We calculated the volume per atom, Fermi velocity and density of 16 crystals of space group P4/mmm with TM, running the calculations in VASP. The table gathers the results.

```
crystal	volume per atom (Å³)	mean Fermi velocity (×10⁵ m/s)	density (g/cm³)
AlCu3	11.88	9.9	7.60
TiAl2Ni	13.69	3.9	4.87
MnSi2	12.92	5.1	4.76
AlCuPt2	13.57	6.2	14.70
NbPtRh2	14.73	3.7	13.92
CuPd2Sn	15.11	6.8	10.86
NbPtRu2	14.68	4.6	13.86
AuPd2Sn	16.54	4.6	13.27
MnZn2	16.27	4.5	6.32
AlNi2Cu	11.11	4.4	7.77
NbCu2Pt	14.13	3.0	12.20
AlCuRh2	12.90	2.7	9.54
Al2SbAs	20.39	6.2	5.10
AgPd2Sn	16.45	5.1	11.09
TiRh	14.69	3.5	8.52
NiPd2Sn	14.77	1.8	10.97
```

If you look for a link between density and volume per atom here, you will not find a clear one. The density of a crystal follows from two numbers: the mean atomic mass and the volume per atom. Dividing the first, in u, by the second, in Å³, and multiplying by 1.6605 gives g/cm³. In CuPd2Sn 10.86 g/cm³, AgPd2Sn 11.09 g/cm³, AuPd2Sn 13.27 g/cm³, a single element is replaced by the next one down its group each time, and the density goes up with each replacement.